## Calculated effective electron mass and effective hole mass of crystals that contain tin

Calculations with PBEsol in the unnamed code provide the effective electron mass and effective hole mass of 10 crystals that contain tin, which are set out in the table below.

| crystal | electron mass (mₑ) | hole mass (mₑ) |
|---|---|---|
| Mg2TiSnO6 (R3) | 0.783 | 1.62 |
| Mg6SnO7 (R-3m) | 0.758 | 1.42 |
| Si2GeSnO8 (C2) | 0.604 | 3.42 |
| SiGe2SnO8 (C2) | 0.529 | 3.35 |
| Si2GeSnO8 (Imm2) | 0.307 | 1.31 |
| Si2Ge3SnN8 (Pm) | 0.306 | 1.40 |
| Mg2Cd2SiSnO8 (Imm2) | 0.258 | 1.17 |
| Li2CdSnS4 (Pmn2_1) | 0.256 | 0.74 |
| HfSnO3 (cubic perovskite) | 0.240 | 0.38 |
| SnPI (Cm) | 0.225 | 0.60 |

As a rough tendency, rather than a strict rule, the effective electron mass is larger for those crystals whose effective hole mass is larger. Si2GeSnO8 (C2) runs against this tendency: its effective hole mass of 3.42 mₑ is larger than that of Mg2TiSnO6 (1.62 mₑ), yet its effective electron mass, 0.604 mₑ, is smaller than the 0.783 mₑ found for Mg2TiSnO6. For the 4 crystals that contain germanium, the effective hole mass averages 2.37 mₑ, whereas for the remaining crystals it averages 0.99 mₑ. Within this set, Si2GeSnO8 (C2) has the largest effective hole mass, at 3.42 mₑ, whereas HfSnO3 has the smallest effective hole mass, at 0.38 mₑ. The calculations do not indicate whether every crystal listed here can be made, and some of them are so far known only on paper.